**Crystals of two elements: volume per atom and density**

Using VASP with r2SCAN+rVV10, we calculated the volume per atom and density of 12 crystals of two elements. The results are tabulated here. No calculation enters the mean atomic mass, which is fixed by the formula.

| crystal | structure | volume per atom (Å³) | density (g/cm³) | mean atomic mass (u) |
|---|---|---|---|---|
| ZrO2 | P4_2/nmc | 11.21 | 6.1 | 41.07 |
| GeSe | P3m1 | 26.34 | 4.8 | 75.80 |
| CoO | rock salt | 9.24 | 6.7 | 37.47 |
| P2O3 | Fd-3m | 16.21 | 2.3 | 21.99 |
| Si5C7 | Amm2 | 13.31 | 2.3 | 18.71 |
| InP | wurtzite | 25.48 | 4.8 | 72.90 |
| AsI3 | R-3 | 37.88 | 5.0 | 113.91 |
| Na3Bi | P6_3/mmc | 30.23 | 3.8 | 69.49 |
| SnSe | P4_2/mmc | 29.31 | 5.6 | 98.84 |
| YPt3 | Cu3Au type | 17.06 | 16.4 | 168.54 |
| ZnS | zinc blende | 19.34 | 4.2 | 48.72 |
| Ni3Se2 | R32 | 14.70 | 7.5 | 66.80 |

Across the set, volume per atom spans 9.24 Å³ (CoO) to 37.88 Å³ (AsI3). Crystals with a larger volume per atom tend to have a higher mean atomic mass as well. For Na3Bi and YPt3, the trend is reversed: 30.23 Å³ against 17.06 Å³ in volume per atom, but 69.49 u against 168.54 u in mean atomic mass, so the mean atomic mass of Na3Bi is lower.